We calculated defect formation energy and gap between filled and empty levels for 11 tellurium vacancies. The method was PBEsol and the program was GPAW. The results are collected in the table below.

\begin{tabular}{lrrrr}
\hline
crystal & crystal structure & defect & defect formation energy (eV) & gap between filled and empty levels (eV) \\
\hline
BiSb3Te6 & – & Te vacancy (site 1 of 6), sheet, cell of 19 atoms & 1.206 & 0.422 \\
Sb4AsTe4Br & – & Te vacancy (site 1 of 4), sheet, cell of 19 atoms & 1.265 & 0.234 \\
MgPbTeSe & R3m & Te vacancy, cell of 27 atoms & 1.767 & 0.439 \\
GeTe & R3m & Te vacancy, +1\% biaxial strain in the (0001) plane, cell of 31 atoms & 2.057 & 0.320 \\
Ga2CdTe4 & I-4 & Te vacancy, cell of 34 atoms & 2.072 & 0.860 \\
WTeSe & – & Te vacancy, sheet, cell of 35 atoms & 2.174 & 1.079 \\
Mn2TeSe & R-3m & Te vacancy, cell of 27 atoms & 2.281 & 0.000 \\
ZnTe & I-4m2 & Te vacancy, +1.5\% biaxial strain in the (001) plane, cell of 31 atoms & 2.426 & 1.473 \\
Zn2TeSe & P3m1 & Te vacancy, cell of 35 atoms & 2.684 & 0.804 \\
MgZnTe2 & P3m1 & Te vacancy (next to 3 Mg and 1 Zn), cell of 35 atoms & 2.900 & 1.144 \\
MgTe & wurtzite & Te vacancy, cell of 35 atoms & 3.420 & 1.561 \\
\hline
\end{tabular}

The Te vacancy in MgTe has the largest gap between filled and empty levels in the table, 1.561 eV. At the other end, the Te vacancy in Mn2TeSe has the smallest gap between filled and empty levels, 0.000 eV. Most crystals with a higher defect formation energy also have a larger gap between filled and empty levels. This is a tendency, not a strict rule. Not every pair fits. Compare the Te vacancy in Mn2TeSe (defect formation energy 2.281 eV, gap between filled and empty levels 0.000 eV) with the Te vacancy in MgPbTeSe (defect formation energy 1.767 eV, gap between filled and empty levels 0.439 eV). The defect formation energy is higher for the Te vacancy in Mn2TeSe, and yet the gap between filled and empty levels is smaller.

All defects here carry no charge, and their energies refer to atoms exchanged with the pure elements.